**Layer spacing and band gap for sheets that contain zinc**

VASP calculations with PBE+D3(BJ) give the layer spacing and band gap listed here for 13 sheets that contain zinc.

| crystal | form | layer spacing (Å) | band gap (eV) |
|---|---|---|---|
| MgZnH4O4 | 3 layers | 4.595 | 2.54 |
| ZnSn3O4 | 3 layers | 4.747 | 0.88 |
| Zn2GeP2Cl2 | 2 layers | 5.406 | 0.21 |
| MgZnCl4 | 3 layers | 5.876 | 4.37 |
| Mg2ZnCl6 | 2 layers | 5.894 | 4.88 |
| ZnSnBr6 | 3 layers | 6.274 | 1.89 |
| ZnPS3 | 2 layers | 6.399 | 2.18 |
| Zn2NCl | 4 layers | 6.490 | 0.00 |
| TiZnSb2 | 4 layers | 6.598 | 0.00 |
| Zn2Sn2Te3Se3 | 2 layers | 7.154 | 0.00 |
| Zn2PI | parallel, I over P | 7.566 | 0.74 |
| ZnSiS3 | 2 layers | 8.938 | 0.00 |
| ZnIn2S4 | turned 180°, S over a deeper S | 12.232 | 0.00 |

ZnPS3 and Zn2NCl have nearly the same layer spacing, 6.399 Å and 6.490 Å, but their band gap differs clearly: 2.18 eV against 0.00 eV. Where the layer spacing is larger, the band gap is usually smaller. An exception: ZnPS3 has a larger layer spacing than Zn2GeP2Cl2 (6.399 Å against 5.406 Å), while its band gap is larger (2.18 eV against 0.21 eV). Mean band gap: 3.93 eV for the 3 crystals that contain magnesium, 0.59 eV for the rest.